### Results for crystals that contain arsenic: longitudinal speed of sound, lattice thermal conductivity at 300 K and elastic constant C12

For 8 crystals that contain arsenic, the longitudinal speed of sound, lattice thermal conductivity at 300 K and elastic constant C12 were calculated with PBEsol using the unnamed plane-wave code. The results are tabulated below.

| crystal | structure | longitudinal speed of sound (km/s) | lattice thermal conductivity at 300 K (W/(m K)) | C12 (GPa) |
|---|---|---|---|---|
| Al2GaSbAs2 | P3m1 | 5.0 | 22.80 | 39 |
| Al3GaInAs5 | R3m | 5.1 | 18.71 | 43 |
| Ga5InAs6 | P3m1 | 4.6 | 16.10 | 44 |
| GaAs | zinc blende | 4.9 | 37.65 | 49 |
| In2SbAs | P3m1 | 3.7 | 8.86 | 34 |
| In7Sb2As4P | R3m | 3.9 | 8.36 | 38 |
| CuGeAsSe | R3m | 4.4 | 14.10 | 61 |
| Ga6Sb2AsP3 | P3m1 | 4.9 | 16.29 | 40 |

The highest longitudinal speed of sound in the table belonged to Al3GaInAs5 (5.1 km/s), the lowest to In2SbAs (3.7 km/s). A higher lattice thermal conductivity at 300 K tended to go with a higher longitudinal speed of sound. Against this, GaAs had a higher lattice thermal conductivity at 300 K than Al3GaInAs5 (37.65 W/(m K) and 18.71 W/(m K)), while its longitudinal speed of sound was lower (4.9 km/s and 5.1 km/s). For the 5 entries that contain gallium, the mean longitudinal speed of sound came to 4.9 km/s. For the others it came to 4.0 km/s. These calculations did not show whether all of these crystals can be made, and some exist only on paper.